Computed values: mean nearest-neighbour distance, energy above the bulk, layer spacing and band gap of sheets that contain selenium

This table holds calculated mean nearest-neighbour distance, energy above the bulk, layer spacing and band gap for 8 sheets that contain selenium. The method was PBE+D3(BJ), run in the unnamed plane-wave code.

```
crystal,form,mean nearest-neighbour distance (Å),energy above the bulk (J/m²),layer spacing (Å),band gap (eV)
W2SeS3,5 layers,2.427,0.63,6.1708,0.0
ZnCd3Se4,2 layers,2.623,0.50,4.8678,1.4
Hf3Se5S,3 layers,2.623,0.46,6.0577,0.4
TiSnSe2S2,2 layers,2.505,0.38,5.9315,0.0
HfSeS,2 layers,2.586,0.43,5.9546,0.6
GeSnSe3S,4 layers,2.545,0.39,5.8820,0.2
MgSbSe3,2 layers,2.561,0.37,6.7675,1.0
Ge2SnSe3S3,2 layers,2.507,0.37,5.8994,0.2
```

Crystals with a larger mean nearest-neighbour distance mostly have a larger band gap as well. Check Hf3Se5S and MgSbSe3 for yourself. Hf3Se5S has the larger mean nearest-neighbour distance (2.623 Å, against 2.561 Å for MgSbSe3), yet its band gap (0.4 eV) is smaller than that of MgSbSe3 (1.0 eV).